The table lists the distance to the site's neighbours and maximum gap near the Fermi level of 14 point defects in crystals that contain zinc, calculated with r2SCAN+D3(BJ) in the unnamed code.

| crystal | crystal structure | defect | mean distance to neighbours (Å) | max. gap near the Fermi level (eV) |
|---|---|---|---|---|
| ZnAl2O4 | spinel | 25% Se | 2.1434 | 2.26 |
| Cu2ZnSnSe4 | I-42m | Hf-doped, cell of 40 atoms | 2.5269 | 0.28 |
| Zn3CdSe2S2 | Cm | In-doped, +2.4% biaxial strain in the (11-20) plane, cell of 32 atoms | 2.6604 | 1.44 |
| ZnCuAgSnTe4 | I-4 | Ti-doped, cell of 32 atoms | 2.6346 | 0.27 |
| ScZn3AlO6 | R3m | Ga-doped, cell of 44 atoms | 1.8830 | 2.48 |
| MgZnO2 | P-4m2 | Al-doped, cell of 32 atoms | 1.7909 | 2.54 |
| ZnO | wurtzite | Sb-doped, cell of 36 atoms | 2.1667 | 1.53 |
| InGaZnO4 | R3m | P-doped, cell of 28 atoms | 2.3866 | 0.49 |
| ZnS | wurtzite | 12.5% Te | 2.5388 | 2.15 |
| ZnHgS2 | P6_3mc | In-doped, cell of 32 atoms | 2.4889 | 0.66 |
| ZnSiP2 | I-42d | 10% Sn | 2.4712 | 1.55 |
| Zn5HgSeS5 | P3m1 | P-doped, cell of 48 atoms | 2.2993 | 1.43 |
| Zn2TeSe | P2 | P-doped, cell of 24 atoms | 2.3308 | 1.00 |
| BaZn2O3 | Immm | 5.56% In | 2.1316 | 1.94 |

A larger maximum gap near the Fermi level tended to go with a smaller distance to the site's neighbours. A counterexample was ZnS with 12.5% Te compared with P-doped Zn5HgSeS5. Its maximum gap near the Fermi level of 2.15 eV exceeded the 1.43 eV of P-doped Zn5HgSeS5, but its distance to the site's neighbours of 2.5388 Å was larger than the 2.2993 Å of P-doped Zn5HgSeS5. Another pair that did not follow the tendency was In-doped Zn3CdSe2S2 and P-doped InGaZnO4. In-doped Zn3CdSe2S2 had the larger maximum gap near the Fermi level (1.44 eV versus 0.49 eV), but its distance to the site's neighbours was larger, at 2.6604 Å against 2.3866 Å. For the crystals that contain oxygen, 6 in all, the mean distance to the site's neighbours came to 2.0837 Å. The others averaged 2.4939 Å.